### Maximum gap near the Fermi level and distance to the site's neighbours of germanium-doped crystals

Here is a table of 10 germanium-doped crystals with their maximum gap near the Fermi level and distance to the site's neighbours, all calculated with PBEsol in VASP.

```
crystal  crystal structure                                                                defect  max. gap near the Fermi level (eV)  mean distance to neighbours (Å)
LaAlO3                R-3c                                            Ge-doped, cell of 40 atoms                                 3.7                             1.88
SnC3O8                  C2                                            Ge-doped, cell of 24 atoms                                 2.8                             1.75
GaAlN2              Pmn2_1                                            Ge-doped, cell of 32 atoms                                 2.7                             1.91
LuAl3O6                 R3                                            Ge-doped, cell of 40 atoms                                 2.7                             2.08
GaPbBO4               Pnma                                            Ge-doped, cell of 28 atoms                                 2.5                             1.92
Al2AsP                 R3m  Ge-doped, +1.2% biaxial strain in the (0001) plane, cell of 28 atoms                                 1.1                             2.45
ScInN2                R-3m                                            Ge-doped, cell of 28 atoms                                 1.0                             2.53
Al4As3P               Pmm2                                            Ge-doped, cell of 32 atoms                                 0.9                             2.45
CdTe           zinc blende                                            Ge-doped, cell of 32 atoms                                 0.6                             2.87
Ga5InP6               P3m1                                            Ge-doped, cell of 36 atoms                                 0.6                             2.40
```

The maximum gap near the Fermi level and the distance to the site's neighbours broadly run in opposite directions here. A larger maximum gap near the Fermi level usually means a smaller distance to the site's neighbours, though not in every case. An example that does not fit is Ge-doped ScInN2 against Ge-doped Ga5InP6: 1.0 eV against 0.6 eV in maximum gap near the Fermi level, but 2.53 Å against 2.40 Å in distance to the site's neighbours, so the distance to the site's neighbours of Ge-doped ScInN2 is larger. The distance to the site's neighbours is largest for Ge-doped CdTe, with 2.87 Å, and smallest for Ge-doped SnC3O8, with 1.75 Å.